Crystals that contain scandium: density, mean nearest-neighbour distance and band gap

The table lists the density, mean nearest-neighbour distance and band gap of 10 crystals that contain scandium, calculated with r2SCAN in VASP.

| crystal | density (g/cm³) | mean nearest-neighbour distance (Å) | band gap (eV) |
|---|---|---|---|
| Ba2ScTaO6 (Amm2) | 7.01 | 2.1525 | 1.873 |
| ScTaPb2Se6 (Fm-3m) | 6.91 | 2.7460 | 0.000 |
| Y2Sc3In3N8 (Pm) | 6.26 | 2.2995 | 1.295 |
| ScGaN2 (P4/mmm) | 5.59 | 2.1928 | 0.000 |
| Y2ScAl2InN6 (C2/m) | 5.57 | 2.1748 | 1.477 |
| YSc2AlN4 (Pmmm) | 4.71 | 2.1823 | 0.654 |
| LiScSe2 (I4_1/amd) | 4.25 | 2.6939 | 1.278 |
| NaScSe2O6 (Pnma) | 3.73 | 1.8177 | 4.282 |
| Cs2ScTlCl6 (P4/mmm) | 3.59 | 2.8271 | 0.000 |
| ScAlO3 (C2/m) | 3.54 | 1.8250 | 4.752 |

Of all entries, Cs2ScTlCl6 has the largest mean nearest-neighbour distance, at 2.8271 Å, and NaScSe2O6 the smallest, at 1.8177 Å. Where the band gap is larger, the mean nearest-neighbour distance is mostly smaller. Y2Sc3In3N8 and YSc2AlN4 do not fit. The band gap is larger for Y2Sc3In3N8 (1.295 eV against 0.654 eV), while the mean nearest-neighbour distance of Y2Sc3In3N8 is larger (2.2995 Å against 2.1823 Å).